Density of states near the Fermi level, work function and surface energy for a set of films with (110) faces

The table covers 10 films with (110) faces. Each row gives density of states near the Fermi level, work function and surface energy as calculated with PBEsol, using Quantum ESPRESSO.

| crystal | crystal structure | film | DOS within 0.2 eV of the Fermi level (states/eV per atom) | work function (eV) | surface energy (J/m²) |
|---|---|---|---|---|---|
| Ba3Sr(110) | Fm-3m | 10.3 Å | 1.3 | 2.48 | 0.4 |
| HgRu2Si(110) | P4/mmm | 4.1 Å | 1.7 | 4.74 | 2.0 |
| NbC(110) | rock salt | 7.9 Å | 0.5 | 3.88 | 3.4 |
| TiVN2(110) | P4/mmm | 4.1 Å | 0.8 | 3.17 | 1.3 |
| Fe2Ni(110) | I4/mmm | 6.9 Å | 1.0 | 4.59 | 2.8 |
| Nb2Mo3(110) | I4/mmm | 9.0 Å | 0.8 | 4.52 | 2.9 |
| TaAl(110) | P4/mmm | 6.0 Å | 0.7 | 4.20 | 2.3 |
| Zr2Cu(110) | I4/mmm | 4.5 Å | 1.6 | 3.97 | 1.8 |
| TiH2(110) | fluorite | 7.7 Å | 0.5 | 3.23 | 1.9 |
| HfTiCrN3(110) | I4mm | 4.3 Å | 0.4 | 2.75 | 1.4 |

Crystals with a larger work function mostly have a higher surface energy as well, though not without exception. Compare HgRu2Si(110) with NbC(110). The work function is 4.74 eV for HgRu2Si(110) and 3.88 eV for NbC(110). The surface energy is 2.0 J/m² and 3.4 J/m². So HgRu2Si(110) has the larger work function and yet the lower surface energy. Averaged over the crystals that contain titanium, 3 in all, the work function is 3.05 eV. For the rest it is 4.05 eV. Of all the crystals here, HgRu2Si(110) comes out with the largest work function (4.74 eV), while Ba3Sr(110) has the smallest (2.48 eV).